Calculated defect formation energy and outward shift of the neighbours of nitrogen vacancies in crystals that contain nitrogen

For 9 nitrogen vacancies in crystals that contain nitrogen, the defect formation energy and outward shift of the neighbours given here were obtained from SevenNet-l3i5 calculations carried out with SevenNet 0.13.0.

| crystal | crystal structure | defect | defect formation energy (eV) | mean outward shift of neighbours (Å) |
|---|---|---|---|---|
| Ti3TlN | Pm-3m | N vacancy, cell of 34 atoms | 3.5 | 0.00 |
| Sc4InN5 | R-3m | N vacancy (site 2 of 3), cell of 29 atoms | 2.0 | 0.02 |
| Si3GeSn2N8 | Pm | N vacancy (site 1 of 8), cell of 27 atoms | 2.9 | −0.10 |
| Sc2AlIn3N6 | Pm | N vacancy (next to 2 Al, 3 In and 1 Sc), cell of 23 atoms | 1.7 | 0.01 |
| Mg2SiGeN4 | Pc | N vacancy (site 4 of 4), cell of 31 atoms | 4.0 | −0.10 |
| TaWCN | Pmm2 | N vacancy, cell of 31 atoms | 2.1 | 0.00 |
| Hf4C3N | Pm-3m | N vacancy, cell of 31 atoms | 4.0 | 0.05 |
| YSc2N3 | P4/mmm | N vacancy (next to 4 Sc and 2 Y), cell of 47 atoms | 3.0 | 0.13 |
| Sc5Al3N8 | P-6m2 | N vacancy (site 4 of 5), cell of 47 atoms | 2.9 | 0.08 |

Averaged over the 4 entries that contain scandium, the outward shift of the neighbours is 0.06 Å, compared with −0.03 Å for the rest. Across these entries, the outward shift of the neighbours does not follow the defect formation energy in any recognizable way.

Each defect is taken as neutral, and its energy is referred to the pure elements as the source and sink of atoms.